The table below lists the minimum optical phonon frequency, density and band gap of 13 crystals of space group Cmcm, which I calculated with PBE in the unnamed plane-wave code.

| crystal | min. optical phonon at Γ (cm⁻¹) | density (g/cm³) | band gap (eV) |
|---|---|---|---|
| C | 235.7 | 3.225 | 2.95 |
| VPO4 | 185.0 | 3.634 | 0.00 |
| Si | 57.6 | 2.119 | 0.51 |
| Na2MoO4 | 40.0 | 3.110 | 4.36 |
| Au2PbP2 | 20.2 | 10.161 | 0.00 |
| Au2PbSb2 | −33.5 | 8.757 | 0.00 |
| Au2GeP2 | −37.8 | 8.670 | 0.00 |
| CsCu2Cl3 | −64.9 | 3.544 | 1.90 |
| Au2SiP2 | −92.7 | 8.058 | 0.00 |
| Ni3Se2S | −93.2 | 5.807 | 0.00 |
| NaHO | −146.1 | 1.947 | 2.83 |
| YAl2N3 | −273.4 | 4.640 | 1.80 |
| YGa2N3 | −280.3 | 6.332 | 0.66 |

Crystals with a higher density mostly had a smaller band gap. CsCu2Cl3 and Si did not fit this. The density of CsCu2Cl3 was higher (3.544 g/cm³ against 2.119 g/cm³), but its band gap was larger, 1.90 eV against 0.51 eV. Another exception was YGa2N3. Its density of 6.332 g/cm³ was higher than the 3.634 g/cm³ of VPO4, but its band gap, 0.66 eV, was larger than the 0.00 eV of VPO4. Negative entries in the phonon frequency table were imaginary frequencies. Where they appeared, the structure was not stable in the form that was computed.